The minimum optical phonon frequency and minimum direct gap were calculated for 11 crystals of four elements. The method is PBEsol. The program is the unnamed code.

\begin{tabular}{lrrr}
\hline
crystal & structure & min. optical phonon at Γ (cm⁻¹) & minimum direct gap (eV) \\
\hline
ZnAg2SnS4 & I-4 & 33 & 0.37 \\
Al4SbAs2P & Cm & 59 & 0.93 \\
Zr4PdPt3Ge4 & P-43m & 101 & 0.99 \\
CdSiAsP & I2\_12\_12\_1 & 53 & 1.12 \\
Cs2TaNbO6 & P4/mmm & -340 & 1.34 \\
ZrTiCo2P2 & P-4m2 & 167 & 1.52 \\
ScAl2BiO6 & I-42m & -223 & 2.65 \\
Ba2SbPO6 & Fm-3m & -76 & 2.86 \\
Ba3Hf2SnO9 & P4/mmm & 69 & 2.92 \\
TaNbIn2O8 & P2 & 111 & 3.55 \\
Ba2YTaO6 & C2/m & 36 & 3.64 \\
\hline
\end{tabular}

The minimum direct gap is largest for Ba2YTaO6 (3.64 eV) and smallest for ZnAg2SnS4 (0.37 eV). There is no clear link between the minimum direct gap and the minimum optical phonon frequency here. The mean minimum direct gap is 2.83 eV for the crystals that contain oxygen. There are 6 of them. The mean for all other crystals is 0.99 eV. Negative entries in the phonon table are imaginary frequencies. Where one appears, the structure is not stable in this form.